I ran vdW-DF-cx calculations in Quantum ESPRESSO for 8 crystals that contain oxygen, and the table gives their band gaps. The geometries come from a prior relaxation carried out with PBEsol. The mean atomic mass column is derived from the formulas, not from the calculations.

| crystal | band gap (eV) | mean atomic mass (u) |
|---|---|---|
| Li2TaNbO6 (R3) | 3.52 | 38.37 |
| W3MoO12 (I4mm) | 0.39 | 52.47 |
| HfTiO4 (Pc) | 2.51 | 48.39 |
| NbO2 (rutile) | 0.00 | 41.63 |
| Au2O3 (Fdd2) | 0.97 | 88.39 |
| ZrHfO4 (P2_1/c) | 3.77 | 55.62 |
| Bi2SeO2 (I4/mmm) | 0.49 | 105.79 |
| WO2 (Pa-3) | 0.00 | 71.95 |

Across the table, the band gap and the mean atomic mass vary without a clear pattern between them.